In this example, the unnamed code and r2SCAN were used to calculate the minimum direct gap, volume per atom, density and formation energy for 9 crystals of space group Amm2 that contain oxygen, and the results are collected in the table below.

| crystal | minimum direct gap (eV) | volume per atom (Å³) | density (g/cm³) | formation energy (eV/atom) |
|---|---|---|---|---|
| Ca5ZnO6 | 2.893 | 15.470 | 3.2 | −2.820 |
| TaNb2BiO10 | 1.969 | 17.614 | 5.0 | −2.275 |
| Ta3VO10 | 2.404 | 16.245 | 5.5 | −2.821 |
| Sr2ZrHfO6 | 4.421 | 14.142 | 6.4 | −3.580 |
| CaTi2PbSeO5 | 1.456 | 15.532 | 5.4 | −2.634 |
| KTaO3 | 3.301 | 12.714 | 7.0 | −2.926 |
| Zn7CdO8 | 0.888 | 12.266 | 5.9 | −1.556 |
| Mg2ZnHgO4 | 1.047 | 13.704 | 5.7 | −1.833 |
| KScTi2O6 | 3.486 | 11.842 | 3.9 | −3.168 |

The highest formation energy belongs to Zn7CdO8, at −1.556 eV/atom. At the other end sits Sr2ZrHfO6, whose formation energy of −3.580 eV/atom is the lowest in the table. One trend stands out: when the formation energy is higher, the minimum direct gap is in most cases smaller. Exceptions do occur, such as Ca5ZnO6 compared with Ta3VO10. With −2.820 eV/atom against −2.821 eV/atom, Ca5ZnO6 has the higher formation energy, but its minimum direct gap (2.893 eV) is larger than that of Ta3VO10 (2.404 eV). Here is another way to group the data. Taking only the 3 crystals that contain zinc, the mean formation energy is −2.070 eV/atom. All the others give −2.901 eV/atom.

Remember that some of these crystals exist only on paper, and calculations of this kind do not show whether all of them can be made.